I calculated the minimum direct gaps of 9 crystals that contain zinc with PBEsol+D3(BJ). The program used was PySCF. The results are collected in the table. A relaxation with r2SCAN was done first. The calculations here use the resulting structures. The mean atomic mass depends only on the chemical formula. It is therefore not a calculated property.

| crystal | minimum direct gap (eV) | mean atomic mass (u) |
|---|---|---|
| ZnS (wurtzite) | 2.017 | 48.72 |
| LiZnP (half-Heusler) | 1.502 | 34.43 |
| ZnTe (wurtzite) | 1.184 | 96.49 |
| ZnTe (P6_3mc) | 1.176 | 96.49 |
| ZnSe (wurtzite) | 1.167 | 72.18 |
| ZnSiAs2 (I-42d) | 1.075 | 60.83 |
| LiZnSb (half-Heusler) | 0.647 | 64.69 |
| LiZnAs (half-Heusler) | 0.579 | 49.08 |
| LiZnN (half-Heusler) | 0.578 | 28.78 |

The table spans values of the minimum direct gap from 0.578 eV to 2.017 eV. The top value is found for ZnS. The bottom value is found for LiZnN. In this table, the mean atomic mass and the minimum direct gap are not clearly related.